### Calculated maximum shift of a host atom and defect formation energy of point defects in crystals that contain barium

For this report, the maximum shift of a host atom and defect formation energy of 9 point defects in crystals that contain barium were calculated with PBEsol using the unnamed plane-wave code, and the results are collected in the following table.

| crystal | crystal structure | defect | max. shift of a host atom (Å) | defect formation energy (eV) |
|---|---|---|---|---|
| BaSrTa2O6 | P4/mmm | O vacancy (site 2 of 3), cell of 29 atoms | 0.1 | 6.4 |
| Ba6NO3F2 | C2/m | O vacancy (site 1 of 2), cell of 35 atoms | 0.1 | 6.0 |
| Ba2Cu3O5 | Cmmm | Cu vacancy (site 2 of 2), cell of 49 atoms | 0.2 | 1.1 |
| Ba2In2O5 | Ima2 | In vacancy (4-fold site), cell of 35 atoms | 1.3 | 7.0 |
| Ba3Au2 | R-3 | C interstitial, cell of 31 atoms | 0.3 | 1.9 |
| BaGa6Ag | P4/mmm | Ba vacancy, cell of 31 atoms | 0.1 | 3.3 |
| Ba2MoO4 | I4/mmm | O vacancy (next to 2 Mo), cell of 34 atoms | 0.1 | 5.9 |
| BaMnO3 | cubic perovskite | Mn vacancy, cell of 39 atoms | 0.2 | 6.4 |
| Ba2TaGaO6 | P4/mmm | H interstitial, cell of 31 atoms | 0.3 | 0.9 |

Comparing the maximum shift of a host atom with the defect formation energy, no clear relation between the two can be seen for these crystals. The defect formation energy ranges from 0.9 eV for the H interstitial in Ba2TaGaO6, which has the lowest defect formation energy, up to 7.0 eV for the In vacancy in Ba2In2O5, which has the highest defect formation energy.